## Table of Fermi velocity and density of states near the Fermi level: crystals of space group I-4m2

Below are the Fermi velocity and density of states near the Fermi level of 7 crystals of space group I-4m2, as calculated using PBEsol in FLEUR MaX-R8.1. Relaxed structures from r2SCAN served as the starting point for these calculations. The mean atomic mass column comes from the formula alone and involves no calculation.

```
crystal  mean Fermi velocity (×10⁵ m/s)  DOS within 0.2 eV of the Fermi level (states/eV per atom)  mean atomic mass (u)
AlSb                             11.531                                                      0.390                    74
MgTi2Ga                           1.790                                                      1.275                    47
NiCu2Ag                           5.597                                                      0.491                    73
SiGe                             13.172                                                      0.364                    50
GaSb                             11.919                                                      0.393                    96
MgGaIn2                          12.486                                                      0.386                    81
InSb                             11.769                                                      0.416                   118
```

MgTi2Ga shows the highest density of states near the Fermi level in the table, at 1.275 states/eV per atom, whilst SiGe shows the lowest, at 0.364 states/eV per atom. The data suggest that the density of states near the Fermi level is generally lower for crystals with a higher Fermi velocity. This does not hold for every pair. GaSb has the higher Fermi velocity (11.919 ×10⁵ m/s against 11.531 ×10⁵ m/s for AlSb), yet its density of states near the Fermi level is higher: 0.393 states/eV per atom against 0.390 states/eV per atom. In the series AlSb 0.390 states/eV per atom, GaSb 0.393 states/eV per atom, InSb 0.416 states/eV per atom, one element is replaced by the next one down its group, and the density of states near the Fermi level increases every time.